The volume per atom and density of 8 crystals of three elements were determined by CHGNet 0.3.0 calculations in the chgnet package and are presented below.

| crystal | structure | volume per atom (Å³) | density (g/cm³) |
|---|---|---|---|
| CuGe3Te4 | Cmmm | 25.409 | 6.5 |
| CaMnSn | P4/nmm | 25.051 | 4.7 |
| Na4AgCl5 | Immm | 22.714 | 2.8 |
| In7Ni4Sb | R3m | 19.967 | 8.0 |
| ZrHfN2 | C2/m | 11.944 | 10.3 |
| V2CN | P-3m1 | 8.775 | 6.1 |
| AlBN2 | P3m1 | 8.211 | 3.3 |
| ZrCoH3 | Cmcm | 8.028 | 6.3 |

A comparison of the density with the volume per atom yields no discernible pattern across this set. Dividing the mean atomic mass, in u, by the volume per atom, in Å³, and multiplying by 1.6605 gives the density in g/cm³. The highest density in the table, 10.3 g/cm³, belongs to ZrHfN2, and the lowest, 2.8 g/cm³, to Na4AgCl5.